Calculated volume per atom and density of crystals of space group Cm that contain nitrogen

Listed below are the volume per atom and density of 11 crystals of space group Cm that contain nitrogen, as calculated with PET-OMAD-S+D3(BJ) in UPET. The column for mean atomic mass comes straight from the formula of each crystal, not from the calculations.

| crystal | volume per atom (Å³) | density (g/cm³) | mean atomic mass (u) |
|---|---|---|---|
| Al5GaP4N2 | 16.17 | 3.051 | 29.7 |
| InB4As2N3 | 13.21 | 4.399 | 35.0 |
| InAlN2 | 12.59 | 5.598 | 42.5 |
| Ga2InN3 | 12.47 | 6.574 | 49.4 |
| Y2Al3BN6 | 11.40 | 4.292 | 29.5 |
| ScInBN3 | 11.12 | 5.290 | 35.4 |
| Al3In2BN6 | 10.87 | 5.159 | 33.8 |
| YSc2Al2N5 | 10.50 | 4.790 | 30.3 |
| Mg2ZnSi3N6 | 10.49 | 3.723 | 23.5 |
| GaInBN3 | 10.20 | 6.439 | 39.6 |
| Sc2Al3Ga2N7 | 9.31 | 5.205 | 29.2 |

As a tendency, mean atomic mass and density rise together. Entries with a higher mean atomic mass generally show a higher density. For InB4As2N3 and Sc2Al3Ga2N7 the tendency is reversed: mean atomic mass 35.0 u against 29.2 u, density 4.399 g/cm³ against 5.205 g/cm³, so InB4As2N3 has the higher mean atomic mass but the lower density. The lower density of InB4As2N3, despite heavier atoms than in Sc2Al3Ga2N7, comes from the space each atom occupies. In InB4As2N3 this is 13.21 Å³, against 9.31 Å³ in Sc2Al3Ga2N7. The highest density in the table belongs to Ga2InN3, at 6.574 g/cm³, and the lowest to Al5GaP4N2, at 3.051 g/cm³.